## Calculated lattice parameter a, density, formation energy and lattice parameter b of crystals of space group Immm that contain carbon

This table contains lattice parameter a, density, formation energy and lattice parameter b of 7 crystals of space group Immm that contain carbon. The values come from PBEsol calculations run in Quantum ESPRESSO 7.5.

| crystal | a (Å) | density (g/cm³) | formation energy (eV/atom) | b (Å) |
|---|---|---|---|---|
| Ti2VC3 | 2.989 | 5.345 | −0.800 | 4.229 |
| Ta2CrC3 | 3.096 | 12.057 | −0.404 | 4.368 |
| HfNb2CN2 | 3.145 | 10.165 | −1.255 | 4.465 |
| HfNb2C3 | 3.179 | 9.749 | −0.776 | 4.500 |
| Hf2NbC3 | 3.217 | 11.419 | −0.908 | 4.548 |
| ZrHf4C5 | 3.269 | 11.647 | −1.002 | 4.619 |
| LiC | 3.572 | 1.383 | 0.052 | 4.806 |

Ranking the entries by lattice parameter a gives the same sequence as ranking them by lattice parameter b. The lattice parameter a ranges from 2.989 Å for Ti2VC3 to 3.572 Å for LiC.